# Elastic constant C12 and mean nearest-neighbour distance for a set of crystals that contain selenium

Given below are elastic constant C12 and mean nearest-neighbour distance of 9 crystals that contain selenium, as calculated with Stillinger-Weber using LAMMPS. Mean atomic masses are taken from the formulas, not from the calculations.

```
crystal        structure  mean atomic mass (u)  C12 (GPa)  mean nearest-neighbour distance (Å)
Hg5Te4Se             R3m                159.23         34                               2.7448
Cd4Te3Se           P-43m                113.93         34                               2.7089
ZnHg7Te5Se3          R3m                146.53         37                               2.6826
Hg3TeSe2          P6_3mc                147.89         37                               2.6585
Hg6Se5S             P3m1                135.87         42                               2.6067
Cd6SeS5            P-4m2                 76.14         26                               2.5371
Zn2CdHgSe4          P3m1                 94.96         45                               2.5067
Zn3Hg3TeSe3S2       P31m                102.21         50                               2.4724
Zn5Hg2SeS6           R3m                 71.39         62                               2.3789
```

A tendency is seen: as the mean nearest-neighbour distance rises, the elastic constant C12 mostly falls. Against this trend, the elastic constant C12 of ZnHg7Te5Se3 (37 GPa) is higher than that of Cd6SeS5 (26 GPa), even though the mean nearest-neighbour distance of ZnHg7Te5Se3 (2.6826 Å) is larger than that of Cd6SeS5 (2.5371 Å). The highest elastic constant C12 is found for Zn5Hg2SeS6 (62 GPa), the lowest for Cd6SeS5 (26 GPa).